Crystals that contain molybdenum: volume per atom and density

This table summarises the volume per atom and density of 10 crystals that contain molybdenum. The values are not measured but were calculated with r2SCAN in VASP. The column of mean atomic mass is obtained from the formula of each crystal rather than from the calculations.

```
crystal	structure	volume per atom (Å³)	density (g/cm³)	mean atomic mass (u)
TaW2Mo3C6	P3m1	10.6	11.88	75.71
Zr2TiMoN4	P2/m	10.9	7.26	47.79
TiMoN	I-4m2	11.9	7.32	52.61
WMo3N2	Cm	12.1	11.46	83.28
HfWMo2N4	P2/m	10.4	12.17	76.28
ZrIr2MoSi2	Pmn2_1	15.0	11.56	104.63
Ti3Mo2N5	I4/mmm	9.8	6.89	40.55
Ti3W2MoSi3	I4mm	15.0	8.53	76.83
WMoN	I-4m2	12.1	13.49	97.93
ReMoB2	I-4m2	10.2	12.38	75.95
```

TaW2Mo3C6 and Ti3W2MoSi3 have nearly the same mean atomic mass, 75.71 u and 76.83 u, yet clearly different values of volume per atom, 10.6 Å³ and 15.0 Å³. The mean atomic mass and the volume per atom rise together in most cases, though not in every pair of crystals. One departure concerns HfWMo2N4 and TiMoN. With a mean atomic mass of 76.28 u, HfWMo2N4 exceeds TiMoN (52.61 u), while its volume per atom, at 10.4 Å³, is smaller than that of TiMoN, at 11.9 Å³.